## Maximum atomic spin moment and mean nearest-neighbour distance for a set of films with (010) faces

I run PBEsol calculations in Quantum ESPRESSO for 9 films with (010) faces, and the table shows the resulting maximum atomic spin moment and mean nearest-neighbour distance.

| crystal | crystal structure | film | max. spin moment of an atom (μB) | mean nearest-neighbour distance (Å) |
|---|---|---|---|---|
| NiCuRu(010) | Imm2 | 5.4 Å | 0.71 | 2.49 |
| Na2MnCl4(010) | Pbam | 11.7 Å | 4.27 | 2.54 |
| Fe3Co(010) | Cmmm | 5.9 Å | 2.69 | 2.40 |
| CoNiPt(010) | Imm2 | 8.9 Å | 2.02 | 2.49 |
| SrFeCuO3(010) | Amm2 | 3.9 Å | 2.70 | 1.93 |
| Hf2V2SO7(010) | – | 13 Å, S at the surface | 1.00 | 1.98 |
| FeCoNi(010) | Imm2 | 5.3 Å | 2.85 | 2.43 |
| Fe3Co2(010) | Fmmm | 4.0 Å | 2.83 | 2.36 |
| CrF2(010) | P2_1/c | 4.6 Å | 3.01 | 1.97 |

Na2MnCl4(010) has the largest mean nearest-neighbour distance in the table, 2.54 Å, and SrFeCuO3(010) the smallest, 1.93 Å. Between the maximum atomic spin moment and the mean nearest-neighbour distance, this table shows no clear relation.